# Crystals that contain sulfur: minimum optical phonon frequency, volume per atom, band gap and density

For 12 crystals that contain sulfur, we calculated minimum optical phonon frequency, volume per atom, band gap and density with revPBE in SIESTA 5.4.2. The results are in the table.

| crystal | structure | min. optical phonon at Γ (cm⁻¹) | volume per atom (Å³) | band gap (eV) | density (g/cm³) |
|---|---|---|---|---|---|
| Mg2SeS | Pmn2_1 | 70.0 | 26.19 | 2.644 | 2.5 |
| MgZnS2 | P3m1 | 84.0 | 22.77 | 2.502 | 2.8 |
| MgCdSeS | Pmm2 | 67.2 | 27.45 | 1.661 | 3.7 |
| CdZnS2 | P3m1 | 53.0 | 24.15 | 1.490 | 4.2 |
| Zn2SeS | Pmn2_1 | 69.7 | 23.12 | 1.485 | 4.3 |
| ZrZnCu2S4 | I-4 | 66.7 | 21.16 | 1.142 | 4.0 |
| Pb2SeS | Pmm2 | -32.5 | 30.07 | 0.721 | 7.3 |
| TlBiS2 | R-3m | 35.5 | 29.09 | 0.675 | 6.8 |
| AgBiS2 | R-3m | 60.0 | 23.51 | 0.592 | 6.7 |
| ZnHgS2 | P3m1 | 43.1 | 24.65 | 0.557 | 5.6 |
| Cu2ZnSnS4 | I-4 | 68.2 | 21.43 | 0.151 | 4.3 |
| Co2NiS4 | C2/m | 127.2 | 14.67 | 0.000 | 4.9 |

Crystals with a higher density mostly have a smaller band gap. Compare Pb2SeS and Cu2ZnSnS4. Pb2SeS has a higher density (7.3 g/cm³, against 4.3 g/cm³ for Cu2ZnSnS4), but a larger band gap (0.721 eV, against 0.151 eV). The mean density is 3.0 g/cm³ for the 3 crystals that contain magnesium and 5.3 g/cm³ for the rest. The density is highest for Pb2SeS, with 7.3 g/cm³, and lowest for Mg2SeS, with 2.5 g/cm³. Read negative frequencies in the table as imaginary ones. If one occurs, the structure is not stable in this form.